The following table holds results for 11 films with (100) faces that contain platinum, namely their surface energy and mean nearest-neighbour distance. These were computed with r2SCAN in the unnamed code.

```
crystal        crystal structure    film  surface energy (J/m²)  mean nearest-neighbour distance (Å)
BaPt4Si4(100)               I4/m  16.9 Å                   1.27                               2.4782
Pt3W(100)                 I4/mmm   3.9 Å                   2.23                               2.5853
AgAu2Pt3(100)                 C2   7.0 Å                   1.23                               2.7558
NiPtGe(100)                 Pmmn   7.0 Å                   1.28                               2.3579
NiPtSiGe(100)             Pmn2_1  10.7 Å                   1.58                               2.3379
Ta8Pt(100)                I4/mmm  19.2 Å                   3.35                               2.8007
Al2NiPt(100)              I4/mmm   4.1 Å                   1.60                               2.4834
PtRu3(100)                  Imm2   4.1 Å                   2.83                               2.4673
ThPt2Si2(100)             P4/nmm   6.4 Å                   1.57                               2.5541
MgPd2Pt5(100)             I4/mmm   7.8 Å                   1.98                               2.7085
Ca2PtO4(100)                Pbam  11.4 Å                   2.02                               2.0947
```

For these crystals, the surface energy does not follow the mean nearest-neighbour distance in any clear way. The largest mean nearest-neighbour distance in the table belongs to Ta8Pt(100) (2.8007 Å), and the smallest to Ca2PtO4(100) (2.0947 Å).